For 14 crystals of space group Pm that contain nitrogen, the table gives band gaps as calculated with r2SCAN in VASP. The crystal structures were relaxed beforehand with another method, PBEsol. Unlike the other columns, the mean atomic mass comes from the formula, not from the calculations.

```
crystal,mean atomic mass (u),band gap (eV)
AlB3N4,14,3.3
Mg2ZnAl2Si3N8,23,2.6
ZnAl6SiN8,23,3.3
ScAlN2,25,1.2
Al6GaInN8,29,3.0
HfSi5N8,31,3.4
V3Ga3N8,34,0.8
ZnGa6SiN8,39,2.1
SiGeSnN4,39,2.0
ZnIn6SiN8,56,0.4
Hf3Ti2CrN6,64,0.0
Hf3Ti2MoN6,68,0.0
Hf3Nb2Mo3N8,70,0.0
Ga2In2As3N,76,0.0
```

On the whole, the crystals with a higher mean atomic mass are those with a smaller band gap, with some exceptions. Against the trend, the band gap of HfSi5N8 (3.4 eV) is larger than that of Mg2ZnAl2Si3N8 (2.6 eV), even though the mean atomic mass of HfSi5N8 is higher, 31 u against 23 u. On average, the band gap is 2.7 eV for the 5 crystals that contain aluminium and 1.0 eV for the others.